### Computed outward shift of the neighbours and maximum shift of a host atom for aluminium vacancies

Below are 10 aluminium vacancies. For each one the table gives the outward shift of the neighbours and maximum shift of a host atom, as calculated with PET-OMAD-S in UPET.

```
crystal      crystal structure                                       defect  mean outward shift of neighbours (Å)  max. shift of a host atom (Å)
Ga3AlAs4                 I-42m                 Al vacancy, cell of 39 atoms                                -0.327                           0.33
Al3SbAs2                  P3m1  Al vacancy (next to 4 As), cell of 23 atoms                                -0.205                           0.33
YAl8Cu4                 I4/mmm  Al vacancy (10-fold site), cell of 25 atoms                                -0.083                           0.19
Al2PN                     R-3m                 Al vacancy, cell of 27 atoms                                -0.056                           0.75
TaNbAl12Mo2               Pmmm   Al vacancy (site 1 of 6), cell of 31 atoms                                -0.038                           0.07
Al10WMo                   P312   Al vacancy (site 4 of 5), cell of 35 atoms                                -0.031                           0.11
TiTaAl6                   Cmmm   Al vacancy (site 3 of 3), cell of 31 atoms                                -0.015                           0.04
AlRe2B2                   Cmmm                 Al vacancy, cell of 24 atoms                                -0.008                           0.05
Ti3Al3Si2C4               P3m1   Al vacancy (site 2 of 3), cell of 47 atoms                                 0.036                           0.15
AlPt                 CsCl type                 Al vacancy, cell of 31 atoms                                 0.064                           0.09
```

At the top end of the maximum shift of a host atom range sits the Al vacancy in Al2PN with 0.75 Å, and at the bottom end sits the Al vacancy in TiTaAl6 with 0.04 Å. Crystals with a larger outward shift of the neighbours tend to have a smaller maximum shift of a host atom, though there are exceptions. Counterexample: the Al vacancy in Ti3Al3Si2C4, outward shift of the neighbours 0.036 Å, maximum shift of a host atom 0.15 Å, against the Al vacancy in TaNbAl12Mo2, outward shift of the neighbours -0.038 Å, maximum shift of a host atom 0.07 Å. The outward shift of the neighbours is larger for the Al vacancy in Ti3Al3Si2C4, the maximum shift of a host atom larger. Another pair that does not follow the trend is the Al vacancy in AlPt and the Al vacancy in TiTaAl6. The larger outward shift of the neighbours belongs to the Al vacancy in AlPt, 0.064 Å against -0.015 Å, but the Al vacancy in AlPt has the larger maximum shift of a host atom, 0.09 Å against 0.04 Å.